## Fermi velocity, bulk modulus, formation energy and mean nearest-neighbour distance of crystals that contain gallium

We calculate the Fermi velocity, bulk modulus, formation energy and mean nearest-neighbour distance of 11 crystals that contain gallium with PBEsol in GPAW, and the following table reports the results.

| crystal | structure | mean Fermi velocity (×10⁵ m/s) | bulk modulus (GPa) | formation energy (eV/atom) | mean nearest-neighbour distance (Å) |
|---|---|---|---|---|---|
| GaFe | CsCl type | 2.797 | 201 | −0.119 | 2.487 |
| LiGa2Ni | Heusler | 9.761 | 105 | −0.407 | 2.533 |
| Ga2Pt | antifluorite | 10.698 | 132 | −0.596 | 2.567 |
| Li2GaPt | F-43m | 8.666 | 92 | −0.627 | 2.605 |
| GaAlAs2 | P4/mmm | 6.772 | 88 | −0.142 | 2.641 |
| Ga2PdPt | P4/mmm | 8.363 | 176 | −0.581 | 2.664 |
| LiGaCdPt | F-43m | 11.008 | 111 | −0.511 | 2.717 |
| LiGa2Au | Heusler | 10.497 | 82 | −0.350 | 2.733 |
| GaSb | I-4m2 | 12.298 | 63 | −0.006 | 2.832 |
| Ga2InCu | P4/mmm | 12.058 | 69 | 0.103 | 2.873 |
| LuGaIn2 | P4/mmm | 7.335 | 69 | −0.415 | 3.081 |

- GaFe shows the highest bulk modulus in the table (201 GPa), while GaSb shows the lowest (63 GPa).
- Crystals with a larger mean nearest-neighbour distance mostly have a lower bulk modulus.
- One exception concerns Ga2PdPt and LiGa2Ni: Ga2PdPt has the larger mean nearest-neighbour distance, 2.664 Å compared with 2.533 Å, but its bulk modulus, 176 GPa, is higher than the 105 GPa of LiGa2Ni.
- Likewise, LiGaCdPt reaches a larger mean nearest-neighbour distance than Li2GaPt (2.717 Å versus 2.605 Å) and still has a higher bulk modulus, with 111 GPa against 92 GPa.